I ran PBE calculations in the unnamed code for 14 iron vacancies, and the table gives the resulting maximum atomic spin moment, defect formation energy and maximum shift of a host atom.

| crystal | crystal structure | defect | max. spin moment of an atom (μB) | defect formation energy (eV) | max. shift of a host atom (Å) |
|---|---|---|---|---|---|
| MnFePd6 | Fm-3m | Fe vacancy, cell of 31 atoms | 3.9 | 1.663 | 0.008 |
| FeB | Pnma | Fe vacancy, cell of 31 atoms | 1.5 | 1.614 | 0.093 |
| Fe2Ni | I4/mmm | Fe vacancy, cell of 26 atoms | 2.8 | 1.833 | 0.130 |
| ScFeGe | P-62m | Fe vacancy, cell of 26 atoms | 2.0 | 0.921 | 0.093 |
| Fe | I4/mmm | Fe vacancy, cell of 31 atoms | 2.0 | 2.089 | 0.039 |
| FePt | R-3m | Fe vacancy, cell of 31 atoms | 3.0 | 1.350 | 0.032 |
| Fe3Mo3N | Fd-3m | Fe vacancy (6-fold site), cell of 27 atoms | 1.8 | 1.618 | 0.160 |
| FePt3 | P4/mmm | Fe vacancy, cell of 31 atoms | 3.4 | 0.498 | 0.023 |
| AlFe2Co | P4/mmm | Fe vacancy, cell of 31 atoms | 2.5 | 1.702 | 0.079 |
| FeCo | R-3m | Fe vacancy, cell of 31 atoms | 2.6 | 1.611 | 0.065 |
| AlFe3 | Fm-3m | Fe vacancy (next to 4 Al and 4 Fe), cell of 31 atoms | 2.4 | 0.913 | 0.190 |
| FeNi4 | I4/m | Fe vacancy, cell of 29 atoms | 2.8 | 1.785 | 0.044 |
| ScTaFe3Pt3 | P-4m2 | Fe vacancy (next to 4 Fe, 4 Pt and 4 Ta), −1% biaxial strain in the (001) plane, cell of 31 atoms | 2.3 | 1.623 | 0.031 |
| Fe3Ni2 | C2/m | Fe vacancy (next to 8 Fe and 4 Ni), cell of 29 atoms | 2.7 | 1.683 | 0.114 |

The Fe vacancy in Fe had the highest defect formation energy in the table (2.089 eV), and the Fe vacancy in FePt3 had the lowest defect formation energy (0.498 eV). Across these crystals, knowing the defect formation energy told little about the maximum shift of a host atom. Averaged over the 3 crystals that contain platinum, the defect formation energy was 1.157 eV. For the others the mean was 1.585 eV.